## Crystals of space group P1, calculated Young's modulus, transverse speed of sound, mean nearest-neighbour distance and longitudinal speed of sound

Set: 11 crystals of space group P1. Quantities: Young's modulus, transverse speed of sound, mean nearest-neighbour distance and longitudinal speed of sound. Source: PET-OMat-S+D3(BJ) calculations in UPET 0.3.1.

| crystal | Young's modulus (GPa) | transverse speed of sound (km/s) | mean nearest-neighbour distance (Å) | longitudinal speed of sound (km/s) |
|---|---|---|---|---|
| Mg2Cd2HgTe2Se3 | 35.2 | 1.554 | 2.63 | 3.398 |
| Te7Se5 | 36.3 | 1.509 | 2.63 | 2.843 |
| Ga4Te5Se | 44.7 | 1.804 | 2.55 | 3.095 |
| In4Cu4Te3SeS4 | 55.0 | 1.919 | 2.40 | 3.931 |
| Cd2GeSnP4 | 75.0 | 2.472 | 2.40 | 4.661 |
| AlGaInAs3 | 83.7 | 2.579 | 2.48 | 4.676 |
| Al12BiSb2As3P6 | 91.5 | 3.160 | 2.41 | 5.772 |
| YAlIn2N4 | 136.0 | 3.002 | 2.01 | 5.992 |
| TaNbSb2 | 170.0 | 2.514 | 2.77 | 4.713 |
| TaV3O10 | 170.6 | 3.552 | 1.78 | 6.203 |
| Ta3VO10 | 179.9 | 3.052 | 1.86 | 5.366 |

A higher transverse speed of sound usually goes with a higher longitudinal speed of sound in this table. Ga4Te5Se goes against this. Its transverse speed of sound is higher than that of Mg2Cd2HgTe2Se3 (1.804 km/s against 1.554 km/s). Yet its longitudinal speed of sound is lower (3.095 km/s against 3.398 km/s). Group 1: the 4 crystals that contain selenium, mean longitudinal speed of sound 3.317 km/s. Group 2: all others, mean longitudinal speed of sound 5.340 km/s. The longitudinal speed of sound is highest for TaV3O10 and lowest for Te7Se5. The two values are 6.203 km/s and 2.843 km/s.